For 7 films that contain germanium, the ionisation energy, electron affinity and minimum direct gap listed here were calculated with PBE+D3(BJ), using SIESTA 5.4.2. The structures used here had been relaxed beforehand with PBEsol.

```
crystal        crystal structure    film  ionisation energy (eV)  electron affinity (eV)  minimum direct gap (eV)
SiGeSnN4(010)             P2_1/m   7.8 Å                    5.52                     5.2                     0.27
GeSnO4(100)                 Cmmm   9.7 Å                    7.61                     7.0                     0.58
Si2GeN4(010)              P2_1/m   4.4 Å                    5.81                     5.2                     0.70
GeO2(100)                 rutile  13.3 Å                    8.13                     6.3                     1.81
Si3GeO8(001)                Immm   9.1 Å                    7.46                     5.3                     2.20
SiGeN2O(100)                P2_1   9.6 Å                    6.71                     3.8                     3.00
RbGeCl3(100)              P2_1/m  10.9 Å                    5.74                     1.9                     3.83
```

Between RbGeCl3(100) and GeSnO4(100) lies the full spread in electron affinity, from 1.9 eV to 7.0 eV. A larger electron affinity is, for the most part, accompanied by a higher ionisation energy. One exception is SiGeSnN4(010): its electron affinity is larger than that of SiGeN2O(100) (5.2 eV against 3.8 eV), yet its ionisation energy, 5.52 eV, is lower than that of SiGeN2O(100), 6.71 eV. On average, the electron affinity is 5.6 eV for the 4 crystals that contain oxygen, against 4.1 eV for the rest.